The table covers 6 crystals of space group I4/m that contain selenium. Each row gives the Poisson's ratio, lattice parameter a, shear modulus and minimum optical phonon frequency as calculated with PET-OMat-S in UPET.

| crystal | Poisson's ratio | a (Å) | shear modulus (GPa) | min. optical phonon at Γ (cm⁻¹) |
|---|---|---|---|---|
| Hf5Se4 | 0.28 | 10.3419 | 47.0 | 78 |
| Sc5As4Se | 0.24 | 8.6775 | 52.4 | 105 |
| Ba2CuWSe6 | 0.38 | 6.6256 | 11.9 | −55 |
| Al2TeSe4 | 0.08 | 7.9284 | 20.2 | 98 |
| Ba2CuMoSe6 | 0.34 | 6.5559 | 15.8 | −61 |
| Ag4TeSe5 | 0.35 | 8.9342 | 19.8 | 51 |

There is a tendency for the minimum optical phonon frequency to be higher where the shear modulus is higher. Hf5Se4 has a higher shear modulus than Al2TeSe4 (47.0 GPa vs. 20.2 GPa), yet the minimum optical phonon frequency of Hf5Se4 is lower: 78 cm⁻¹ vs. 98 cm⁻¹. In the phonon table, a negative frequency stands for an imaginary one. Any imaginary mode means the structure is not stable in this form.